**The volume per atom and elastic constant C33 of crystals of three elements, as calculated**

All values in the table come from PET-MAD-S 1.6 calculations in UPET 0.3.1, and they cover the volume per atom and elastic constant C33 of 15 crystals of three elements.

```
crystal    structure  volume per atom (Å³)  C33 (GPa)
HfSi4C5          R3m                11.444        470
Zr3HfN4        P-6m2                11.901        523
TaNbGe2        P-6m2                21.792        352
TiRuC          P-62m                11.032        393
Cu2AgPt       I4/mmm                13.904        164
AlPd3Pb2        R-3m                18.917        184
LiBeBi      P6_3/mmc                20.916         39
ZrHfN2        P4/mmm                11.891        507
ZnPbP2         P-4m2                24.025         90
MgPbS2        P4/mmm                22.910        135
ReWS6         P4/mmm                24.998        291
Hf4SiC3     P6_3/mmc                14.041        288
MgBeSe2         R-3m                17.706        171
ZrWN            P3m1                13.915        365
Mg5Te3Se2       R-3m                23.905        104
```

In terms of elastic constant C33, the range runs from 39 GPa for LiBeBi up to 523 GPa for Zr3HfN4. There is a tendency for a higher elastic constant C33 to come with a smaller volume per atom. Against this, TaNbGe2 has a higher elastic constant C33 than Cu2AgPt (352 GPa against 164 GPa), while its volume per atom is larger: 21.792 Å³ against 13.904 Å³.